Table of mean nearest-neighbour distance and density for crystals of three elements

For 14 crystals of three elements, the table gives the mean nearest-neighbour distance and density as calculated with SevenNet-l3i5 in SevenNet.

\begin{tabular}{lrr}
\hline
crystal & mean nearest-neighbour distance (Å) & density (g/cm³) \\
\hline
Mg6AlSn (P-6m2) & 3.11 & 2.761 \\
CdPbTe2 (R3m) & 2.94 & 5.698 \\
Pb7SeS6 (R3m) & 2.82 & 5.578 \\
CsAuBr3 (I4/mmm) & 2.80 & 5.170 \\
Al2PtRh (P4/mmm) & 2.63 & 10.308 \\
Al4CoIr2 (R-3m) & 2.54 & 8.907 \\
PtIrSi2 (P2\_1/m) & 2.41 & 12.219 \\
Al5GaP6 (P31m) & 2.38 & 2.591 \\
Hf4C3N (Pm-3m) & 2.31 & 12.885 \\
Hf2SN2 (P6\_3/mmc) & 2.26 & 9.672 \\
ZrHf3N2 (Imma) & 2.24 & 11.499 \\
TiV3N4 (Pm-3m) & 2.08 & 5.913 \\
Ti3SiO8 (P2/m) & 1.88 & 4.129 \\
MoTeO6 (Pmm2) & 1.88 & 4.636 \\
\hline
\end{tabular}

We see no clear link between the mean nearest-neighbour distance and the density here. For PtIrSi2 and Al5GaP6, the mean nearest-neighbour distance is almost equal at 2.41 Å and 2.38 Å, whereas the density comes to 12.219 g/cm³ and 2.591 g/cm³.